We computed density, shear modulus, elastic constant C44 and elastic constant C11 with LDA in CP2K 2026.2 for 6 crystals that contain sodium, and the table gives the results.

```
crystal	density (g/cm³)	shear modulus (GPa)	C44 (GPa)	C11 (GPa)
NaInBr4 (P3m1)	4.8	9.9	14	42.9
Na2Te (antifluorite)	3.2	12.2	13	36.6
Na3PS4 (I-43m)	2.4	14.9	12	61.0
NaInI4 (P3m1)	5.3	4.5	10	30.3
Na3AsS4 (I-43m)	2.8	12.2	9	57.1
Na3SbS4 (I-43m)	3.1	11.5	9	53.9
```

The highest shear modulus in the table belongs to Na3PS4 (14.9 GPa), the lowest to NaInI4 (4.5 GPa). On the whole, a crystal with a higher shear modulus usually has a lower density.

Look at Na2Te and Na3SbS4 to see that the rule is not strict: Na2Te has a higher shear modulus (12.2 GPa against 11.5 GPa), but a higher density (3.2 g/cm³ against 3.1 g/cm³). Taking the 3 crystals that contain sulfur on their own gives a mean shear modulus of 12.9 GPa, against 8.9 GPa for the others. In the series Na3PS4 14.9 GPa, Na3AsS4 12.2 GPa, Na3SbS4 11.5 GPa, only one element changes, moving down its group, and the shear modulus falls at every step.